Calculations with GLLB-SC in GPAW 26.7.0 give the band gaps shown here. The set holds 16 crystals with the zinc-blende structure. All structures come from an earlier relaxation with PBE. The mean atomic mass is not a calculated result. It follows from the formula.

| crystal | band gap (eV) | mean atomic mass (u) |
|---|---|---|
| BP | 1.8 | 20.9 |
| CuCl | 2.5 | 49.5 |
| ZnO | 2.1 | 40.7 |
| CdSe | 1.3 | 95.7 |
| AgCl | 3.1 | 71.7 |
| AgI | 2.5 | 117.4 |
| CdS | 2.2 | 72.2 |
| CuBr | 2.1 | 71.7 |
| CuI | 2.5 | 95.2 |
| AlSb | 2.1 | 74.4 |
| MgTe | 4.4 | 76.0 |
| ZnS | 3.5 | 48.7 |
| AgBr | 2.6 | 93.9 |
| SiSn | 0.9 | 73.4 |
| SiC | 2.5 | 20.0 |
| AlP | 2.8 | 29.0 |

In this table, band gap and mean atomic mass show no clear relation. In the series CuCl 2.5 eV, CuBr 2.1 eV, CuI 2.5 eV, only one element is replaced, down the same group. The band gap goes up at some steps and down at others. Band gap spans from 0.9 eV for SiSn to 4.4 eV for MgTe. So MgTe has the largest band gap and SiSn the smallest band gap.